## Results for crystals of space group C2/m that contain oxygen: calculated mean nearest-neighbour distance, band gap and density

This table reports calculated mean nearest-neighbour distance, band gap and density for 8 crystals of space group C2/m that contain oxygen. All values come from PBEsol calculations performed in VASP 6.6.1.

\begin{tabular}{lrrr}
\hline
crystal & mean nearest-neighbour distance (Å) & band gap (eV) & density (g/cm³) \\
\hline
MgCd6O7 & 2.28 & 0.00 & 7.7 \\
ZnCd2O3 & 2.17 & 0.00 & 7.8 \\
ZrSnO4 & 2.00 & 3.28 & 5.2 \\
HfTi2MoO8 & 1.98 & 0.00 & 6.2 \\
LuNbO4 & 1.96 & 3.29 & 6.3 \\
LiGaCo2O4 & 1.93 & 0.00 & 5.7 \\
ZrGeO4 & 1.84 & 3.64 & 4.9 \\
ZrSiO4 & 1.76 & 4.34 & 4.2 \\
\hline
\end{tabular}

Along the series ZrSiO4 4.34 eV, ZrGeO4 3.64 eV, ZrSnO4 3.28 eV, in which one element moves down a group of the periodic table, the band gap falls at each step. Crystals with a larger band gap tend to have a lower density, although the trend is not without exceptions.

One departure from the trend concerns LuNbO4 and LiGaCo2O4. With 3.29 eV against 0.00 eV, LuNbO4 has the larger band gap, but its density (6.3 g/cm³) is higher than that of LiGaCo2O4 (5.7 g/cm³). Taking separately the 3 crystals that contain zirconium, one finds a mean band gap of 3.75 eV for them and of 0.66 eV for the rest.